This table holds surface energy and band gap for 15 films that contain cadmium. The values come from PBEsol calculations in GPAW.

```
crystal,crystal structure,film,surface energy (J/m²),band gap (eV)
Mg3Cd(111),Cu3Au type,7.6 Å,0.64,0.00
YCdPt(110),I4mm,10.3 Å,1.01,0.00
CdAuSn2(10-10),P-3m1,3.9 Å,0.51,0.00
CdPb(11-20),WC type,6.8 Å,0.31,0.00
Cd3Se2S(10-10),P-3m1,10.2 Å,0.63,0.00
Al2CdSnSb4(010),Cm,9.0 Å,0.51,0.32
MgZnCdO3(11-20),P3m1,4.6 Å,1.46,1.18
Cd2AsI(11-20),R3m,6.7 Å,0.23,1.43
Cd3SeS2(110),Cmc2_1,12.6 Å,0.36,1.51
Cd2HgSe2S(100),Imm2,4.3 Å,0.27,1.54
ZnCdSe2(11-20),P3m1,8.3 Å,0.29,1.76
Cd2TeS(11-20),R3m,4.4 Å,0.24,2.06
Cd2PI(11-20),R3m,4.3 Å,0.23,2.24
Zn2CdS3(110),Cmc2_1,5.8 Å,0.49,2.35
Rb2CdCl4(100),I4/mmm,5.2 Å,0.13,3.55
```

The surface energy ranges from 0.13 J/m² for Rb2CdCl4(100) to 1.46 J/m² for MgZnCdO3(11-20). Band gap and surface energy mostly move in opposite directions here. Zn2CdS3(110) runs against this: its band gap is larger than that of Cd2AsI(11-20) (2.35 eV against 1.43 eV), but its surface energy is higher (0.49 J/m² against 0.23 J/m²).